Calculations with PET-OMAD-S, run in UPET, supplied the mean nearest-neighbour distance and surface energy of the 12 films with (110) faces collected in the table below.

| crystal | crystal structure | film | mean nearest-neighbour distance (Å) | surface energy (J/m²) |
|---|---|---|---|---|
| Mo(110) | bcc | 13.4 Å | 2.6562 | 3.0 |
| Rh(110) | fcc | 5.3 Å | 2.5825 | 2.7 |
| WMoSi4(110) | Cmme | 5.9 Å | 2.4236 | 2.7 |
| TaP(110) | I4_1md | 5.9 Å | 2.4639 | 2.6 |
| MgSiN2(110) | I-42d | 4.9 Å | 1.7701 | 2.2 |
| TiSiGe(110) | F222 | 4.3 Å | 2.4887 | 2.0 |
| AlCuRu(110) | half-Heusler | 7.9 Å | 2.4298 | 1.6 |
| Zr2CuPt(110) | P4/mmm | 7.0 Å | 2.7759 | 1.6 |
| TaVC2(110) | P4/mmm | 8.6 Å | 2.0705 | 1.4 |
| Si2Sn(110) | I4_1/amd | 7.0 Å | 2.4787 | 1.1 |
| GaCuTe2(110) | I-42d | 4.2 Å | 2.5292 | 0.3 |
| Na2BrCl(110) | P4/mmm | 8.7 Å | 2.8350 | 0.1 |

The surface energy and the mean nearest-neighbour distance show no clear connection in this table. The largest mean nearest-neighbour distance in the table belongs to Na2BrCl(110), at 2.8350 Å, while MgSiN2(110) sits at the other end with 1.7701 Å.